Crystals that contain aluminium and their calculated formation energy, volume per atom and elastic constant C44

Calculations with PET-OMat-S in UPET yielded the formation energy, volume per atom and elastic constant C44 of 16 crystals that contain aluminium, which are listed below. The mean atomic mass listed in the table follows from the composition and requires no calculation.

| crystal | formation energy (eV/atom) | volume per atom (Å³) | C44 (GPa) | mean atomic mass (u) |
|---|---|---|---|---|
| La6AlPb (P4/mmm) | -0.2770 | 31.9 | 25.0 | 133.46 |
| Al6CoIr3 (P3m1) | -0.6962 | 15.3 | 65.9 | 79.75 |
| HfAl3 (I4/mmm) | -0.3811 | 17.2 | 72.2 | 64.86 |
| LiAlCo4Se8 (F-43m) | -0.4709 | 19.0 | 34.3 | 64.39 |
| Al4CoCu2Ir (P4mm) | -0.4892 | 13.0 | 101.9 | 60.77 |
| Ti2AlSn (P6_3/mmc) | -0.1676 | 18.7 | 35.6 | 60.36 |
| Mg2AlCuSe4 (I-42m) | -0.9268 | 24.5 | 28.5 | 56.88 |
| Cr3Al2WC2 (P3m1) | -0.1617 | 11.8 | 110.6 | 52.23 |
| Al2FeNi5 (I4/mmm) | -0.3680 | 11.4 | 117.8 | 50.41 |
| Zn2AlAgS4 (I-42m) | -0.7868 | 20.9 | 35.7 | 49.23 |
| Al4CoNiCu2 (P4/mmm) | -0.4295 | 12.5 | 106.3 | 44.08 |
| TaAl10Cu (R-3) | -0.0663 | 16.1 | 28.2 | 42.86 |
| Al4Ga3As2N5 (R3m) | -0.7877 | 14.1 | 21.9 | 38.36 |
| V8Al2C3N3 (P3m1) | -0.7591 | 10.4 | 156.7 | 33.72 |
| KAlSi (half-Heusler) | 0.3895 | 25.8 | 0.1 | 31.39 |
| Al5GaP2N4 (P31m) | -0.8148 | 13.7 | 67.2 | 26.88 |

As a rule, though not without exceptions, crystals whose elastic constant C44 is higher have a smaller volume per atom. Not all crystals follow this pattern. The elastic constant C44 is higher for Zn2AlAgS4 (35.7 GPa) than for Al4Ga3As2N5 (21.9 GPa), whereas the volume per atom of Zn2AlAgS4 (20.9 Å³) is larger than that of Al4Ga3As2N5 (14.1 Å³). The highest elastic constant C44 in the table is that of V8Al2C3N3, at 156.7 GPa, whereas KAlSi, at 0.1 GPa, has the lowest.